**Results for crystals that contain strontium: entropy at 298 K, minimum optical phonon frequency and shear modulus**

For 16 crystals that contain strontium, the table reports the entropy at 298 K, minimum optical phonon frequency and shear modulus as calculated with PET-OMAD-S in UPET.

| crystal | structure | entropy at 298 K (J/(K·mol of atoms)) | min. optical phonon at Γ (cm⁻¹) | shear modulus (GPa) |
|---|---|---|---|---|
| Sr3SbN | Pm-3m | 39 | 78 | 44.01 |
| Sr2NCl | R-3m | 33 | 107 | 30.72 |
| SrPd | Cmcm | 46 | 82 | 19.87 |
| SrHgO2 | R-3m | 31 | 92 | 15.69 |
| Sr2H2BrCl | P4mm | 28 | 88 | 21.11 |
| SrAgTeF | P4/nmm | 42 | 53 | 21.06 |
| SrAuSb | P6_3/mmc | 48 | 29 | 30.80 |
| SrPd2Si2 | I4/mmm | 33 | 110 | 44.62 |
| SrRh2P2 | I4/mmm | 32 | 93 | 36.64 |
| Sr2CaBi2 | P-3m1 | 49 | 53 | 12.76 |
| SrZnAsF | P4/nmm | 35 | 73 | 31.16 |
| SrAlSiH | P3m1 | 23 | 158 | 40.44 |
| SrGe2 | CdI2 type | 39 | 121 | 26.14 |
| SrAl2Si2 | P-3m1 | 27 | 116 | 35.17 |
| SrAg2Ge2 | I4/mmm | 42 | 51 | 33.04 |
| SrCu2Si2 | I4/mmm | 31 | 92 | 59.37 |

In most pairs of crystals, the one with the higher minimum optical phonon frequency has the lower entropy at 298 K. Against the trend, the entropy at 298 K of SrGe2 is higher than that of Sr2H2BrCl, 39 J/(K·mol of atoms) against 28 J/(K·mol of atoms), although its minimum optical phonon frequency is higher, 121 cm⁻¹ against 88 cm⁻¹. The table places Sr2CaBi2 at the top in entropy at 298 K with 49 J/(K·mol of atoms) and SrAlSiH at the bottom with 23 J/(K·mol of atoms). Among the crystals that contain silicon, 4 in number, the entropy at 298 K averages 28 J/(K·mol of atoms). Among the rest it averages 39 J/(K·mol of atoms). The calculations leave open whether all of these crystals can be made, and some of them exist only on paper.